The following table gives the distance to the site's neighbours and change in volume per atom for 10 antimony-doped crystals. The values are results of PBEsol calculations run in the unnamed plane-wave code.

| crystal | crystal structure | defect | mean distance to neighbours (Å) | change in volume (%) |
|---|---|---|---|---|
| Bi2O3 | P31c | Sb-doped, cell of 40 atoms | 2.0150 | -0.44 |
| ZnO | wurtzite | Sb-doped, cell of 36 atoms | 2.1576 | 3.29 |
| GaN | wurtzite | Sb-doped, cell of 36 atoms | 2.2164 | 3.00 |
| MoN | P6_3mc | Sb-doped, cell of 32 atoms | 2.3509 | 2.67 |
| Fe11Si5 | Pm-3m | Sb-doped, cell of 32 atoms | 2.5008 | 2.69 |
| ZnS | P6_3mc | Sb-doped, cell of 32 atoms | 2.5267 | 2.41 |
| Co | hcp | Sb-doped, cell of 36 atoms | 2.5471 | 2.05 |
| SmMn2Si2 | I4/mmm | Sb-doped, cell of 25 atoms | 2.5529 | 2.74 |
| CdTe | zinc blende | Sb-doped, cell of 32 atoms | 3.0090 | 2.09 |
| Au5Sn | R32 | Sb-doped, cell of 24 atoms | 3.0445 | 3.02 |

The crystals Sb-doped Au5Sn and Sb-doped Bi2O3 mark the two ends of the range in distance to the site's neighbours, with 3.0445 Å and 2.0150 Å, respectively. For the crystals considered here, the change in volume per atom and the distance to the site's neighbours vary largely independently of each other. The crystals Sb-doped GaN and Sb-doped Au5Sn have nearly the same change in volume per atom (3.00 % and 3.02 %) but clearly different values of distance to the site's neighbours (2.2164 Å and 3.0445 Å).